## Outward shift of the neighbours and density of states near the Fermi level of point defects in crystals that contain tungsten

The table below gives the outward shift of the neighbours and density of states near the Fermi level of 11 point defects in crystals that contain tungsten. All values come from PBEsol calculations carried out in Quantum ESPRESSO.

| crystal | crystal structure | defect | mean outward shift of neighbours (Å) | DOS within 0.4 eV of the Fermi level (states/eV per atom) |
|---|---|---|---|---|
| WN | WC type | N vacancy, cell of 35 atoms | -0.028 | 0.459 |
| WB2 | P6_3/mmc | B vacancy (site 1 of 3), cell of 47 atoms | 0.000 | 0.296 |
| HfWO5 | Pm | O vacancy (site 3 of 5), cell of 27 atoms | 0.256 | 0.168 |
| W3Si4Ge2 | Fmm2 | W vacancy (next to 2 Ge and 8 Si), cell of 26 atoms | -0.028 | 0.187 |
| TaWMo2N4 | P3m1 | N vacancy (next to 1 Mo and 3 Ta), cell of 31 atoms | -0.094 | 0.606 |
| W2C | P-31m | W vacancy, cell of 26 atoms | -0.071 | 0.473 |
| W2Mo2Si7Ge | Pm | Ge-on-Mo antisite (site 2 of 2), cell of 24 atoms | 0.060 | 0.302 |
| AgW3 | Cu3Au type | Ag vacancy, cell of 31 atoms | -0.049 | 0.614 |
| CuW | P4/mmm | W vacancy, −3% biaxial strain in the (001) plane, cell of 31 atoms | -0.041 | 0.660 |
| WMoN2 | P-6m2 | W vacancy, cell of 35 atoms | 0.064 | 0.449 |
| RuWO4 | Cmmm | Ru-on-W antisite, cell of 24 atoms | 0.045 | 0.483 |

- Among these crystals, the O vacancy in HfWO5 has the largest outward shift of the neighbours, 0.256 Å, and the N vacancy in TaWMo2N4 the smallest, -0.094 Å.
- The outward shift of the neighbours and the density of states near the Fermi level largely run against each other: where the outward shift of the neighbours is larger, the density of states near the Fermi level is usually lower.
- One exception concerns the W vacancy in WMoN2 and the W vacancy in W3Si4Ge2: the W vacancy in WMoN2 has the larger outward shift of the neighbours, 0.064 Å compared with -0.028 Å, but its density of states near the Fermi level, 0.449 states/eV per atom, is higher than the 0.187 states/eV per atom of the W vacancy in W3Si4Ge2.